# Mean nearest-neighbour distance and elastic constant C12 of crystals that contain yttrium

Using PET-OMat-S+D3(BJ) in UPET 0.3.1, we calculated the mean nearest-neighbour distance and elastic constant C12 of 10 crystals that contain yttrium, and the results are listed below. The mean atomic mass is not a calculated result. It follows directly from the formula.

```
crystal     structure  mean nearest-neighbour distance (Å)  mean atomic mass (u)  C12 (GPa)
YBiSe2S           R3m                                2.783                  97.6      22.20
Y2ZnS4         spinel                                2.474                  53.1      56.23
LuY2Ni3Sb3       P3m1                                2.684                  99.3      57.80
YInN2           P-4m2                                2.213                  57.9      68.92
YScN2          P4/mmm                                2.340                  40.5      85.09
Y2Sc3N5        I4/mmm                                2.263                  38.3      87.25
Y2Sc3N5          R-3m                                2.301                  38.3      93.38
Y2InN3          P-3m1                                2.391                  55.8     102.13
YScGa2N4          I-4                                2.027                  41.2     116.54
YSc4Al2N7         R3m                                2.188                  30.1     124.91
```

Of all entries, YSc4Al2N7 has the highest elastic constant C12 at 124.91 GPa, and YBiSe2S has the lowest elastic constant C12 at 22.20 GPa. A higher elastic constant C12 mostly comes with a smaller mean nearest-neighbour distance in this table, though not in every case.

Exceptions exist. For Y2InN3, the elastic constant C12 is 102.13 GPa and the mean nearest-neighbour distance 2.391 Å, for YInN2 they are 68.92 GPa and 2.213 Å, so the elastic constant C12 of Y2InN3 is higher while its mean nearest-neighbour distance is larger. On average, the elastic constant C12 is 96.89 GPa for the 7 crystals that contain nitrogen, and 45.41 GPa for the others. Whether every one of these crystals can be synthesised is not something these calculations answer, and a few are purely hypothetical.